Each of the 12 selenium vacancies in crystals that contain sulfur in the table was calculated with LDA in CP2K 2026.2, and the rows give the resulting outward shift of the neighbours, defect formation energy and gap between filled and empty levels.

```
crystal	crystal structure	defect	mean outward shift of neighbours (Å)	defect formation energy (eV)	gap between filled and empty levels (eV)
Sn2SeS3	P3m1	Se vacancy, cell of 23 atoms	0.014	1.4	0.000
CdPbSeS	R3m	Se vacancy, cell of 27 atoms	-0.028	2.1	0.043
Mo4Te4Se3S	Pm	Se vacancy (site 1 of 3), cell of 23 atoms	-0.040	3.4	0.000
TiSnSeS3	P3m1	Se vacancy, cell of 23 atoms	-0.044	1.1	0.000
Pb2SeS	R-3m	Se vacancy, cell of 27 atoms	-0.093	2.2	0.299
Ga4TeSeS2	R3m	Se vacancy, cell of 31 atoms	-0.155	2.9	0.000
Ga2SeS	P6_3mc	Se vacancy, −1.5% biaxial strain in the (0001) plane, cell of 31 atoms	-0.198	2.6	0.390
Ge3TeSeS	P3m1	Se vacancy, cell of 23 atoms	-0.212	2.3	0.349
Zn2SeS	P-4m2	Se vacancy, cell of 31 atoms	-0.229	3.6	1.944
Cd6Se5S	Cm	Se vacancy (site 5 of 5), cell of 23 atoms	-0.255	2.6	0.953
Zn3SeS2	P3m1	Se vacancy (site 1 of 2), cell of 35 atoms	-0.364	3.3	1.359
ZnCd2SeS2	I-4m2	Se vacancy, cell of 29 atoms	-0.536	2.3	1.116
```

The gap between filled and empty levels and the outward shift of the neighbours move mostly in opposite directions: a larger gap between filled and empty levels usually goes with a smaller outward shift of the neighbours. Compare the Se vacancy in CdPbSeS with the Se vacancy in Ga4TeSeS2: although the Se vacancy in CdPbSeS has the larger gap between filled and empty levels, 0.043 eV as opposed to 0.000 eV, its outward shift of the neighbours (-0.028 Å) is larger than that of the Se vacancy in Ga4TeSeS2 (-0.155 Å). The comparison of the Se vacancy in Zn2SeS with the Se vacancy in ZnCd2SeS2 shows yet another exception of the same kind. With 1.944 eV, the Se vacancy in Zn2SeS has the larger gap between filled and empty levels (against 1.116 eV for the Se vacancy in ZnCd2SeS2), and still its outward shift of the neighbours, -0.229 Å, is larger than the -0.536 Å obtained for the Se vacancy in ZnCd2SeS2. Splitting the table into the 3 crystals that contain zinc and the rest gives mean outward shift of the neighbours values of -0.376 Å and -0.112 Å. The defect energies are given for neutral defects, with atoms exchanged with the pure elements.